The calculations used PBEsol as implemented in VASP. They were carried out for 12 crystals that contain tin. The table gives the resulting volume per atom and Young's modulus.

| crystal | structure | volume per atom (Å³) | Young's modulus (GPa) |
|---|---|---|---|
| Ti2GeSnO8 | Pmmm | 10.623 | 271.79 |
| Na2SnTeO6 | R-3 | 11.723 | 182.76 |
| SrTi2SnO6 | P4/mmm | 11.857 | 263.54 |
| Si2SnC3 | Cmc2_1 | 11.917 | 346.59 |
| Mg2SiSnN4 | I-4 | 12.203 | 196.88 |
| ScZnAlSnN4 | Pm | 12.826 | 163.10 |
| MnPd2Sn | Heusler | 15.799 | 84.48 |
| Cu2SnBi | P-6m2 | 19.658 | 90.85 |
| AuRhSn2 | P-3m1 | 20.301 | 103.72 |
| Cs2SnF6 | Fm-3m | 21.018 | 15.30 |
| Cs2Sn2O3 | R-3m | 25.536 | 43.88 |
| SnSe2 | Pbca | 28.298 | 9.82 |

The volume per atom ranges from 10.623 Å³ for Ti2GeSnO8 to 28.298 Å³ for SnSe2. The Young's modulus and the volume per atom tend to move in opposite directions. This holds for most entries. An exception appears with Si2SnC3 and Na2SnTeO6. With 346.59 GPa, Si2SnC3 has the higher Young's modulus, while Na2SnTeO6 has 182.76 GPa. The volume per atom of Si2SnC3, 11.917 Å³, is larger than the 11.723 Å³ of Na2SnTeO6.